Listed here are 11 crystals of space group I4mm that contain carbon together with their lattice parameter a and elastic constant C33. The values were computed with SevenNet-l3i5 in SevenNet.

```
crystal    a (Å)  C33 (GPa)
Ti2VCN2    2.990        585
TaNbCrC3   3.119        580
TaNbVC3    3.117        698
HfTaNbC3   3.218        600
Nb2WCN2    3.126        362
HfTi2CN2   3.101        433
Zr2HfCN2   3.272        458
TaNb2CN2   3.137        422
Zr2NbCN2   3.256        480
TiTaNbC3   3.149        596
HfTa3NbC5  3.197        624
```

The elastic constant C33 ranges from 362 GPa for Nb2WCN2 to 698 GPa for TaNbVC3. The elastic constant C33 does not follow the lattice parameter a in any evident way here. For the 6 entries that contain nitrogen, the mean elastic constant C33 comes to 457 GPa. The rest of the table averages 620 GPa.

Not all of these crystals are known to be obtainable. Such calculations cannot decide this, and some exist only in calculation.